Results for crystals of space group R3c that contain oxygen: minimum optical phonon frequency, lattice parameter c and elastic constant C33

I ran rigid-ion Morse calculations in LAMMPS 22 Jul 2025 for 8 crystals of space group R3c that contain oxygen, and the table gives their minimum optical phonon frequency, lattice parameter c and elastic constant C33.

| crystal | min. optical phonon at Γ (cm⁻¹) | c (Å) | C33 (GPa) |
|---|---|---|---|
| MnSnO3 | 132.1 | 14.181 | 259 |
| ZrMnO3 | 139.1 | 14.501 | 267 |
| ZrZnO3 | 120.3 | 14.446 | 284 |
| ScAlO3 | 216.1 | 13.619 | 302 |
| ZnSiO3 | 169.2 | 12.918 | 309 |
| NiSnO3 | 144.6 | 14.196 | 310 |
| MgSiO3 | 200.0 | 12.722 | 324 |
| MgTiO3 | 210.5 | 13.634 | 333 |

The minimum optical phonon frequency is highest for ScAlO3 (216.1 cm⁻¹) and lowest for ZrZnO3 (120.3 cm⁻¹). Where the lattice parameter c is larger, the minimum optical phonon frequency is mostly lower. ScAlO3 does not follow this: its lattice parameter c is larger than that of MgSiO3 (13.619 Å against 12.722 Å), yet its minimum optical phonon frequency is higher (216.1 cm⁻¹ against 200.0 cm⁻¹).